For 9 crystals that contain oxygen, we calculated the density, formation energy and volume per atom. The calculations used PBE and were carried out in SIESTA 5.4.2. The mean atomic mass comes from the formula alone, not from the calculations.

\begin{tabular}{lrrrrr}
\hline
crystal & structure & mean atomic mass (u) & density (g/cm³) & formation energy (eV/atom) & volume per atom (Å³) \\
\hline
SrZrO3 & I4/mcm & 45.4 & 5.289 & -3.3851 & 14.24 \\
TlCuO & Cmme & 94.6 & 7.723 & -0.4138 & 20.35 \\
TaAl2SbO8 & Cm & 40.4 & 5.447 & -2.3708 & 12.31 \\
YAlO3 & P6\_3/mmc & 32.8 & 4.504 & -3.2819 & 12.08 \\
SrTiO3 & cubic perovskite & 36.7 & 4.976 & -3.2980 & 12.25 \\
Li2Ge2O5 & Ccc2 & 26.6 & 3.336 & -1.8275 & 13.23 \\
ZnCdO2 & R3m & 52.4 & 5.983 & -1.3100 & 14.56 \\
Ba3Ta2O8 & R-3m & 69.4 & 6.380 & -3.0859 & 18.06 \\
LaScAl2O6 & R3 & 33.4 & 5.159 & -3.2441 & 10.74 \\
\hline
\end{tabular}

The density spans a range from 3.336 g/cm³ for Li2Ge2O5 to 7.723 g/cm³ for TlCuO. As a rule, the mean atomic mass is higher where the density is higher. The tendency does not hold for TaAl2SbO8 and SrZrO3. Of the two, TaAl2SbO8 has the higher density, at 5.447 g/cm³ compared with 5.289 g/cm³. But its mean atomic mass of 40.4 u is lower than the 45.4 u of SrZrO3. PBE usually gives volumes slightly larger than measured ones. Its densities therefore come out slightly too low.